# The density and lattice parameter a of crystals of space group P-31m that contain oxygen from calculation

The following table reports calculated values of the density and lattice parameter a for 11 crystals of space group P-31m that contain oxygen, obtained at the PET-OMat-S level in UPET 0.3.1. The mean atomic mass requires no calculation, since it is fixed by the formula of each crystal.

```
crystal         mean atomic mass (u)  density (g/cm³)   a (Å)
Ag5Pb2O6                          81              8.5  6.0429
CaRh2O6                           38              4.9  5.2298
Al2GaIn3Cu6O12                    43              5.8  5.4269
CaIr2O6                           58              7.2  5.2943
SrBi2O6                           67              6.6  5.6584
NiSb2O6                           44              6.2  5.2279
CaCo2O6                           28              4.1  4.8630
CrP2O6                            23              4.1  4.5404
CaSb2O6                           42              5.0  5.3172
Ge6O                              65              6.0  5.4570
CdSb2O6                           50              6.2  5.3260
```

At one end of the range of lattice parameters a stands Ag5Pb2O6 with 6.0429 Å, at the other CrP2O6 with 4.5404 Å. On the whole, the mean atomic mass and the lattice parameter a rise together: where the mean atomic mass is higher, the lattice parameter a is usually larger too. One pair that goes against it is CaIr2O6 and Al2GaIn3Cu6O12. Although CaIr2O6 has the higher mean atomic mass, 58 u compared with 43 u, its lattice parameter a of 5.2943 Å is smaller than the 5.4269 Å of Al2GaIn3Cu6O12. The lattice parameter a climbs at each step through CaCo2O6 4.8630 Å, CaRh2O6 5.2298 Å, CaIr2O6 5.2943 Å, a series in which only one element moves down its group.